### Change in volume per atom, distance to the site's neighbours and substitution energy of nitrogen-doped crystals

The table lists the change in volume per atom, distance to the site's neighbours and substitution energy of 8 nitrogen-doped crystals. All values were calculated with PET-OMat-S in UPET.

```
crystal,crystal structure,defect,change in volume (%),mean distance to neighbours (Å),substitution energy (eV)
Li2MgSi,P-43m,"N-doped, cell of 32 atoms",-1.6,3.0526,1.0
CsFeS2,Immm,"N-doped, cell of 32 atoms",-3.5,1.7155,1.0
HfB2,P6/mmm,"N-doped, cell of 24 atoms",-0.6,1.8192,3.0
C,diamond,"N-doped, +0.5% biaxial strain in the (111) plane, cell of 32 atoms",-0.1,1.5575,0.8
SiC,I-4m2,"N-doped, +1% biaxial strain in the (001) plane, cell of 54 atoms",-0.3,1.9284,-1.3
TaCrMoC3,P3m1,"N-doped, +1% biaxial strain in the (0001) plane, cell of 24 atoms",1.3,2.2471,-1.1
Zr3HfSi4S4,I4mm,"N-doped, cell of 24 atoms",-2.1,2.5269,1.8
WSiC2,P6_3mc,"N-doped, cell of 32 atoms",-0.6,2.0081,-1.6
```

The distance to the site's neighbours is largest for N-doped Li2MgSi (3.0526 Å) and smallest for N-doped C (1.5575 Å). Knowing the distance to the site's neighbours does not help to predict the change in volume per atom in this set.

The defects are neutral. Their energies are for atoms exchanged with the pure elements.